Formation energy, density and mean nearest-neighbour distance in crystals that contain hafnium

I ran PBE calculations in GPAW on 7 crystals that contain hafnium to get their formation energy, density and mean nearest-neighbour distance. The table gives the results. The column with mean atomic mass is taken from the formula, not from any calculation.

```
crystal                    mean atomic mass (u)  formation energy (eV/atom)  density (g/cm³)  mean nearest-neighbour distance (Å)
Hf2Si2SO7 (Cm)                               46                     -2.7095              6.1                                 1.77
CaHfO3 (cubic perovskite)                    53                     -3.1713              6.3                                 2.23
HfSiC2 (P-4m2)                               58                      0.0160              7.2                                 2.01
Hf3SnO8 (Amm2)                               65                     -2.9246              9.4                                 2.06
HfTiPb2O6 (Pmm2)                             74                     -2.3842              8.7                                 2.05
Hf2N2O (Cmc2_1)                              80                     -1.9634              6.5                                 2.00
Hf4AlGa (P4/nbm)                            135                     -0.3298             11.1                                 2.81
```

As a rule, a higher mean atomic mass goes with a higher density in this table. Hf2N2O does not fit this: its mean atomic mass is higher than that of Hf3SnO8 (80 u against 65 u), yet its density is lower (6.5 g/cm³ against 9.4 g/cm³).

Its heavier atoms would make Hf2N2O denser than Hf3SnO8, but the larger volume per atom of Hf2N2O, 20.588 Å³ against 11.494 Å³, reverses this. Hf4AlGa has the highest density in the table, 11.1 g/cm³, and Hf2Si2SO7 the lowest, 6.1 g/cm³.